Here you find calculated density, volume per atom and formation energy for 12 crystals that contain indium. The method is SevenNet-0, and the program is SevenNet 0.13.0. The mean atomic mass is not a calculated result. It follows from the formula.

```
crystal     structure  mean atomic mass (u)  density (g/cm³)  volume per atom (Å³)  formation energy (eV/atom)
AlGaInSb3          Cm                    96              5.0                 32.21                      -0.146
In4SbP3          Amm2                    84              4.8                 28.85                      -0.150
TaInS2          P-6m2                    90              6.9                 21.59                      -0.890
In3Ag5O4           Pm                    79              7.3                 18.00                      -0.451
Ba2In2O5         Ima2                    65              6.1                 17.74                      -2.095
YHf2InO7           C2                    61              6.3                 15.99                      -3.054
In6IrGe2O8      Fm-3m                    68              7.1                 15.96                      -1.298
InAsOF5          C2/m                    38              4.2                 14.70                      -1.975
YSc2In2N5        Immm                    48              6.2                 12.82                      -1.037
Sc2InN3          Immm                    41              5.7                 11.95                      -1.235
GaInO3         I4/mcm                    47              6.8                 11.39                      -1.486
Ga3InO6            Pc                    42              6.7                 10.48                      -1.726
```

Crystals with a higher mean atomic mass tend to have a higher formation energy as well. Compare Ba2In2O5 (mean atomic mass 65 u, formation energy -2.095 eV/atom) with Sc2InN3 (mean atomic mass 41 u, formation energy -1.235 eV/atom). Ba2In2O5 has the higher mean atomic mass, yet the lower formation energy.